Calculated degree of spin polarisation near the Fermi level and volume per atom for crystals that contain cobalt

This memo covers 18 crystals that contain cobalt. For each one the table gives the degree of spin polarisation near the Fermi level and volume per atom, calculated with PBE in VASP.

```
crystal              degree of spin polarisation (%)  volume per atom (Å³)
Fe2CoRh (Cmcm)                                 72.52                 12.56
ScCoPd (Imma)                                  34.11                 15.64
Fe2Co3Pd3 (Pmmm)                               66.22                 12.97
Co3Ni2Ru (P-3m1)                               45.18                 11.53
FeCo2Pt2 (I4/mmm)                              54.98                 13.11
CoPdGe (P3m1)                                  32.97                 14.05
Co3Ag2Ru (P3m1)                                32.87                 13.73
FeCoPd2 (Cm)                                   67.40                 13.62
Co2NiIr (R-3m)                                 44.90                 12.18
Fe3Co2Pt (P2/m)                                53.82                 12.36
Co2NiCu4Pt (P4mm)                              53.88                 12.15
CoCu2Ag (C2/m)                                 60.56                 13.29
Co2CuAg (P-6m2)                                68.38                 13.11
Co3Rh (Cu3Au type)                             53.75                 11.89
Fe2Co3Au3 (Pmmm)                               65.42                 13.88
Co2RuSi (Heusler)                              53.33                 12.00
Al4CoNi2Pt (I4/mmm)                            21.05                 12.79
Zn2CoAu (P4/mmm)                               19.98                 13.96
```

- Within this table, the volume per atom does not follow the degree of spin polarisation near the Fermi level in either direction.
- I split the table into the 4 crystals that contain palladium and the remainder. The mean volume per atom is 14.07 Å³ in the first group and 12.75 Å³ in the second.
- Of all entries, ScCoPd shows the largest volume per atom (15.64 Å³), while Co3Ni2Ru shows the smallest volume per atom (11.53 Å³).